## A table of distance to the site's neighbours and substitution energy for bismuth-doped crystals

Here we compare 10 bismuth-doped crystals by their distance to the site's neighbours and substitution energy. Every value comes from a PBE calculation in VASP.

```
crystal,crystal structure,defect,mean distance to neighbours (Å),substitution energy (eV)
HfSnO4,Cmmm,"Bi-doped, cell of 24 atoms",2.2307,8.240
RuTe2,Pnnm,"Bi-doped, cell of 24 atoms",3.0130,2.850
Sb2AsPO10,C2,"Bi-doped, cell of 28 atoms",2.1370,2.210
TaSe2,–,"Bi-doped, sheet, cell of 36 atoms",3.0474,1.819
Sb2TeSe2,–,"Bi-doped, sheet, cell of 35 atoms",3.1528,1.242
Ga2SbAs,Pmm2,"Bi-doped, cell of 24 atoms",2.7415,0.756
Ti2CdNiO6,R3,"Bi-doped, cell of 40 atoms",2.3516,0.652
Ca3TeC,Pm-3m,"Bi-doped, cell of 35 atoms",3.5195,0.642
AlGa2SbAs2,Cm,"Bi-doped, cell of 36 atoms",2.7172,0.519
Li2AgSb,Cmcm,"Bi-doped, cell of 32 atoms",3.0091,0.343
```

The highest substitution energy belongs to Bi-doped HfSnO4 (8.240 eV) and the lowest to Bi-doped Li2AgSb (0.343 eV). This set of crystals reveals no clear connection between the distance to the site's neighbours and the substitution energy. The 3 crystals that contain oxygen have a mean substitution energy of 3.701 eV, while the others average 1.167 eV. These are neutral defects, with energies given for atoms exchanged with the pure elements.